**Table of point defects in crystals that contain carbon with change in volume per atom and distance to the site's neighbours**

Below are 13 point defects in crystals that contain carbon. The columns give their change in volume per atom and distance to the site's neighbours. These values come from revTPSS calculations in VASP.

| crystal | crystal structure | defect | change in volume (%) | mean distance to neighbours (Å) |
|---|---|---|---|---|
| Zr2InC | P6_3/mmc | 25% Al | -1.309 | 3.1870 |
| Ta2Nb2CN3 | P3m1 | 25% Bi | 5.951 | 2.6826 |
| HfNbCN | P3m1 | S-doped, cell of 36 atoms | 2.531 | 2.4177 |
| W2MoC3 | P-6m2 | 16.7% P | 5.845 | 2.4152 |
| HfTiC | R3m | 25% P, +0.5% biaxial strain in the (0001) plane | 2.207 | 2.3866 |
| Ti2TaSi3C6 | P3m1 | Bi-doped, cell of 36 atoms | 2.280 | 2.3171 |
| Zr3TaAl2C2 | P3m1 | O-doped, cell of 32 atoms | -1.088 | 2.2803 |
| ZrWC | P3m1 | Hf-doped, cell of 27 atoms | -0.302 | 2.2553 |
| Hf2TiCN2 | P-3m1 | Sn-doped, cell of 24 atoms | 2.678 | 2.2328 |
| Ti2Si3C5 | R3m | 16.7% In | 1.465 | 2.2211 |
| NbSiC2 | P3m1 | 25% Ga | 2.559 | 2.0183 |
| TiSiC2 | P3m1 | 25% V, +2% biaxial strain in the (0001) plane | -0.249 | 1.9521 |
| B13C2 | R-3m | Se-doped, cell of 30 atoms | 3.638 | 1.8609 |

- The change in volume per atom does not follow the distance to the site's neighbours in any clear way here.
- Split the table by whether the crystals contain zirconium. The 3 that do have a mean distance to the site's neighbours of 2.5742 Å. The rest have 2.2504 Å.
- The largest distance to the site's neighbours belongs to Zr2InC with 25% Al, with 3.1870 Å. The smallest belongs to Se-doped B13C2, with 1.8609 Å.
- The distance to the site's neighbours hardly differs between S-doped HfNbCN and W2MoC3 with 16.7% P. It is 2.4177 Å and 2.4152 Å. The change in volume per atom is clearly different, at 2.531 % and 5.845 %.